## Longitudinal speed of sound and volume per atom of crystals that contain phosphorus

Below are the longitudinal speed of sound and volume per atom of 9 crystals that contain phosphorus. All values come from LDA calculations run in CP2K.

```
crystal            longitudinal speed of sound (km/s)  volume per atom (Å³)
In4Sb2AsP (I-4)                                  3.98                 29.75
Al2In2As3P (Amm2)                                5.03                 24.13
Cd2As3P (C2)                                     3.81                 23.32
GaInP2 (P3m1)                                    5.38                 22.26
Al3As2P (Imm2)                                   6.42                 21.52
Al3P2N (Imm2)                                    8.49                 16.07
GaBP2 (R3m)                                      7.68                 15.36
Ga2PN (P-4m2)                                    6.61                 15.13
AlGaPN (R3m)                                     7.00                 15.09
```

- Across the table, the longitudinal speed of sound tends to be lower in crystals whose volume per atom is larger.
- Al3P2N and Ga2PN go against this tendency. The volume per atom of Al3P2N is larger (16.07 Å³ against 15.13 Å³), yet its longitudinal speed of sound is higher: 8.49 km/s against 6.61 km/s.
- At 8.49 km/s, the longitudinal speed of sound of Al3P2N is the highest in the table. The lowest is that of Cd2As3P, at 3.81 km/s.